# Point defects in crystals that contain magnesium compared by gap between filled and empty levels and maximum atomic spin moment

For 7 point defects in crystals that contain magnesium, gap between filled and empty levels and maximum atomic spin moment were calculated with RPBE, using GPAW 26.7.0. The results are collected below. The calculations start from structures that had already been relaxed with PBE.

\begin{tabular}{lrrrr}
\hline
crystal & crystal structure & defect & gap between filled and empty levels (eV) & max. spin moment of an atom (μB) \\
\hline
Mg5ZnO6 & P2/m & 8.33\% N & 0.00 & 0.208 \\
Mg3ZnO4 & C2/m & 12.5\% N & 0.00 & 0.215 \\
Mg2GeSnO6 & R3 & Mg vacancy (site 1 of 2), cell of 39 atoms & 0.04 & 0.195 \\
MgScGaO4 & R3m & Mg-on-Ga antisite, cell of 28 atoms & 0.00 & 0.164 \\
MgZnGe2O6 & R3 & 25\% Ga & 0.00 & 0.101 \\
MgF2 & P4\_2/mnm & S-doped, +1.5\% biaxial strain in the (001) plane, cell of 24 atoms & 1.14 & 0.464 \\
MgZnSe2 & P-4m2 & 25\% Fe & 0.10 & 3.217 \\
\hline
\end{tabular}

The maximum atomic spin moment ranges from 0.101 μB for MgZnGe2O6 with 25% Ga to 3.217 μB for MgZnSe2 with 25% Fe. Most crystals with a larger gap between filled and empty levels also have a larger maximum atomic spin moment, with some exceptions. The Mg vacancy in Mg2GeSnO6 and Mg3ZnO4 with 12.5% N go against this. The Mg vacancy in Mg2GeSnO6 has the larger gap between filled and empty levels (0.04 eV against 0.00 eV), yet its maximum atomic spin moment, 0.195 μB, is smaller than that of Mg3ZnO4 with 12.5% N, 0.215 μB.